The Young's modulus, bulk modulus and minimum optical phonon frequency of 11 crystals that contain oxygen were calculated with MACE-MPA-0 in MACE 0.3.16 and are listed below.

```
crystal,structure,Young's modulus (GPa),bulk modulus (GPa),min. optical phonon at Γ (cm⁻¹)
ZrSi2GeO8,Cmm2,346.44,224,93.5
CrGaO3,R3c,226.66,205,168.1
ZrHfSn2O8,Pmmm,223.16,192,60.5
Hf2TaIrO8,Cmm2,213.52,218,65.0
ScAlBi2O6,C2/m,177.04,111,-217.3
Ba2CrReO6,Fm-3m,164.55,116,116.0
YScTa2O8,C2,151.04,156,97.2
Ga2CO,R3m,145.60,122,102.2
KMgBO3,P6_3/mmc,102.14,93,113.9
LaTaGe2O6,C2/m,97.57,82,-80.4
Ti5NbO10,Amm2,91.09,141,36.1
```

The highest Young's modulus belongs to ZrSi2GeO8, at 346.44 GPa. The lowest belongs to Ti5NbO10, at 91.09 GPa. In most cases, the crystal with the higher Young's modulus also has the higher bulk modulus. This does not hold for ScAlBi2O6 and Ti5NbO10. The Young's modulus of ScAlBi2O6, 177.04 GPa, exceeds the 91.09 GPa of Ti5NbO10, but the bulk modulus of ScAlBi2O6 is lower: 111 GPa against 141 GPa. The phonon table uses negative numbers to denote imaginary frequencies. An imaginary frequency means the structure is unstable in the form considered.